Crystals that contain ruthenium, calculated mean nearest-neighbour distance and elastic constant C11

The table below lists the mean nearest-neighbour distance and elastic constant C11 of 10 crystals that contain ruthenium, all calculated with PBEsol in the unnamed code.

```
crystal	structure	mean nearest-neighbour distance (Å)	C11 (GPa)
Sc4Al3Ru	Im-3m	2.859	136
NbAlAgRu	I-4m2	2.685	214
AlAgRhRu	F-43m	2.644	244
Al6Ni3PtRu2	P4/mmm	2.524	264
LaCd2Ru2B	P4/mmm	2.451	272
Al3NiIrRu	P4mm	2.530	344
Nb2RuC	P6_3/mmc	2.310	391
Ti2NbRu3	P4/mmm	2.646	405
TaNbRu2	P4/mmm	2.697	427
RuW	P4/mmm	2.726	593
```

The largest mean nearest-neighbour distance in the table belongs to Sc4Al3Ru (2.859 Å), and the smallest to Nb2RuC (2.310 Å). As far as this table goes, knowing the elastic constant C11 of a crystal tells one little about its mean nearest-neighbour distance.